This section reports the Poisson's ratio and longitudinal speed of sound of 13 crystals that contain niobium. The values were calculated with GPAW 26.7.0, using LDA.

| crystal | Poisson's ratio | longitudinal speed of sound (km/s) |
|---|---|---|
| NbAlCu2 (Heusler) | 0.386 | 5.57 |
| Nb7Au (Im-3m) | 0.336 | 5.40 |
| NbGe (rock salt) | 0.334 | 5.54 |
| NbIr (P4/mmm) | 0.321 | 5.40 |
| NbW2 (I4/mmm) | 0.307 | 5.30 |
| HfNbN2 (P4/mmm) | 0.285 | 6.87 |
| NbAs (I4_1md) | 0.275 | 6.19 |
| NbCo2Rh (P4/mmm) | 0.269 | 6.80 |
| BaSrNbAlO6 (F-43m) | 0.245 | 7.49 |
| NbRhIr2 (P4/mmm) | 0.244 | 6.04 |
| Cs2NbSbO6 (Fm-3m) | 0.218 | 6.87 |
| HfNb3C4 (Pm-3m) | 0.217 | 8.05 |
| Hf3NbC4 (Pm-3m) | 0.202 | 6.87 |

In general, the Poisson's ratio is lower where the longitudinal speed of sound is higher. A counterexample is NbAlCu2, whose longitudinal speed of sound (5.57 km/s) is higher than that of NbW2 (5.30 km/s) but whose Poisson's ratio (0.386) is higher than the value for NbW2 (0.307).

For HfNbN2 and NbRhIr2, the tendency is not followed either. HfNbN2 is found to have the higher longitudinal speed of sound of the two (6.87 km/s and 6.04 km/s, respectively), whereas the Poisson's ratio calculated for HfNbN2 (0.285) is higher than that calculated for NbRhIr2 (0.244). Separating the 3 crystals that contain hafnium from the others gives mean Poisson's ratios of 0.235 and 0.293, respectively.